The following values of work function, mean nearest-neighbour distance and surface energy for 17 films that contain yttrium are calculated, not measured. The calculations used r2SCAN as implemented in the unnamed plane-wave code.

```
crystal           crystal structure    film  work function (eV)  mean nearest-neighbour distance (Å)  surface energy (J/m²)
LaY(11-20)                     P3m1   7.4 Å                2.79                                 3.48                    0.9
Th3Y(111)                Cu3Au type   5.7 Å                3.54                                 3.40                    1.0
YPb3(111)                Cu3Au type   8.5 Å                3.80                                 3.29                    0.4
Y4InAgHg2(11-20)               R-3m   7.8 Å                3.69                                 3.13                    1.0
YScSb(100)                   P4/nmm   6.4 Å                3.51                                 3.06                    1.2
Y5AuTe4(001)                   I4/m   6.1 Å                3.25                                 2.95                    0.5
YMgAg(10-10)                  P-62m  13.1 Å                3.20                                 2.91                    1.2
YP(001)                   rock salt   8.4 Å                3.87                                 2.80                    0.8
YPt2Ge2(110)                 P4/nmm   8.4 Å                4.27                                 2.57                    1.1
YNbBe2Si2(11-20)              P-3m1   3.7 Å                4.07                                 2.36                    2.0
YP5(001)                     P2_1/m  15.5 Å                3.88                                 2.29                    1.6
YScInN3(100)                   Imm2   5.0 Å                3.86                                 2.22                    2.6
Y4TaN5(110)                      I4  15.8 Å                2.65                                 2.22                    1.9
YNbN2(11-20)               P6_3/mmc   7.9 Å                3.14                                 2.15                    2.5
Y2ScGaN4(010)                    Cm   4.9 Å                3.76                                 2.09                    2.5
YNi2B2C(100)                 I4/mmm   5.3 Å                4.06                                 1.82                    2.4
YB6(111)                      Pm-3m   7.0 Å                4.69                                 1.80                    1.4
```

There is a broad tendency for the surface energy to fall as the mean nearest-neighbour distance rises, with some exceptions. YScInN3(100) and YB6(111) run against this trend. The mean nearest-neighbour distance of YScInN3(100) is larger (2.22 Å versus 1.80 Å), while its surface energy is higher (2.6 J/m² versus 1.4 J/m²).